**Calculated longitudinal speed of sound, minimum optical phonon frequency, elastic constant C12 and shear modulus of crystals that contain phosphorus**

The table below lists 9 crystals that contain phosphorus with their longitudinal speed of sound, minimum optical phonon frequency, elastic constant C12 and shear modulus. All values were calculated with PET-OMat-S in UPET.

| crystal | longitudinal speed of sound (km/s) | min. optical phonon at Γ (cm⁻¹) | C12 (GPa) | shear modulus (GPa) |
|---|---|---|---|---|
| ZrCoP (half-Heusler) | 6.6 | 259.4 | 104 | 86.66 |
| Co2AsP (P-6m2) | 6.1 | 124.9 | 159 | 65.23 |
| KNa2P (Heusler) | 4.3 | 113.3 | 15 | 11.64 |
| Al2SbP (P-4m2) | 5.7 | 95.9 | 23 | 35.11 |
| ZrCo3P2 (P6/mmm) | 6.4 | 81.1 | 122 | 77.19 |
| B7Sb2As2P3 (R3m) | 7.6 | 66.2 | 56 | 109.14 |
| CdPbP2 (I-42d) | 3.7 | 44.3 | 39 | 21.12 |
| Al8SbAs2P5 (R3m) | 6.5 | 38.9 | 45 | 40.42 |
| Ga7Sb6P (R3m) | 4.1 | 26.3 | 28 | 29.08 |

- B7Sb2As2P3 comes out on top in longitudinal speed of sound, at 7.6 km/s, while CdPbP2 sits at the bottom with 3.7 km/s.
- If you compare pairs of crystals, the one with the higher shear modulus mostly also has the higher longitudinal speed of sound.
- Compare Co2AsP with Al8SbAs2P5: Co2AsP has a higher shear modulus (65.23 GPa versus 40.42 GPa), and still its longitudinal speed of sound of 6.1 km/s is lower than the 6.5 km/s of Al8SbAs2P5.
- Taking only the 3 crystals that contain arsenic, the mean longitudinal speed of sound comes to 6.7 km/s. The rest of the table gives 5.1 km/s.